# Tabulated band gap, lattice parameter a and density of crystals of space group P4/nmm that contain selenium

The table below lists the band gap, lattice parameter a and density of 11 crystals of space group P4/nmm that contain selenium, calculated with r2SCAN+rVV10 in the unnamed code.

| crystal | band gap (eV) | a (Å) | density (g/cm³) |
|---|---|---|---|
| PbSe | 0.46 | 5.274 | 8.38 |
| NaAuSe | 0.00 | 4.136 | 7.92 |
| Pb2SeS | 0.54 | 4.273 | 7.90 |
| LaBiSe2O | 1.00 | 4.121 | 6.97 |
| TiNbSe | 0.00 | 3.353 | 6.54 |
| Cd2SeS | 0.17 | 3.927 | 6.54 |
| NaAgSe | 0.52 | 4.188 | 5.47 |
| AgPbSeBr | 0.00 | 4.760 | 5.25 |
| NaCuSe | 0.58 | 4.027 | 4.99 |
| MgSnSe2 | 0.49 | 5.153 | 4.33 |
| CsNaSe | 1.84 | 5.085 | 3.51 |

Within this set, the band gap does not follow the lattice parameter a in any clear way. Averaged over the 3 crystals that contain lead, the lattice parameter a is 4.769 Å. For the remaining crystals the mean is 4.249 Å. With a lattice parameter a of 5.153 Å for MgSnSe2 and 5.085 Å for CsNaSe, the two crystals are almost equal in this respect. Their band gap, however, is 0.49 eV and 1.84 eV. The largest lattice parameter a in the table belongs to PbSe (5.274 Å), the smallest to TiNbSe (3.353 Å).